For 11 point defects in crystals that contain oxygen, the maximum atomic spin moment and gap between filled and empty levels were computed with GPAW using PBEsol+D3. The values are collected in the table below. Before these calculations, all structures were relaxed with PBE.

| crystal | crystal structure | defect | max. spin moment of an atom (μB) | gap between filled and empty levels (eV) |
|---|---|---|---|---|
| MgZn2O3 | Cmc2_1 | Zn vacancy (site 2 of 2), cell of 23 atoms | 0.259 | 0.000 |
| SiO2 | C222_1 | 25% Ga | 0.198 | 0.065 |
| ZnBeO2 | I-42d | Zn vacancy, cell of 31 atoms | 0.279 | 0.222 |
| LiCuPO4 | P-1 | F-doped, cell of 28 atoms | 0.556 | 0.000 |
| Al4SiO8 | C2/m | 6.25% N | 0.239 | 0.367 |
| NaNO3 | R-3c | Hg-doped, cell of 40 atoms | 0.337 | 0.220 |
| AlGa2InO6 | R3 | Hg-doped, cell of 40 atoms | 0.135 | 0.000 |
| SiGeO4 | P2/c | Ge vacancy, cell of 23 atoms | 0.359 | 0.000 |
| NaGaSi2O6 | C2/c | 25% Sb | 0.184 | 0.000 |
| Al3GaO6 | R3 | Ga vacancy, cell of 39 atoms | 0.293 | 0.000 |
| Si2N2O | Cmc2_1 | As-doped, cell of 30 atoms | 0.300 | 0.728 |

The maximum atomic spin moment gives little indication of the gap between filled and empty levels here. Averaged over the 3 crystals that contain gallium, the maximum atomic spin moment is 0.204 μB, whereas the others average 0.316 μB.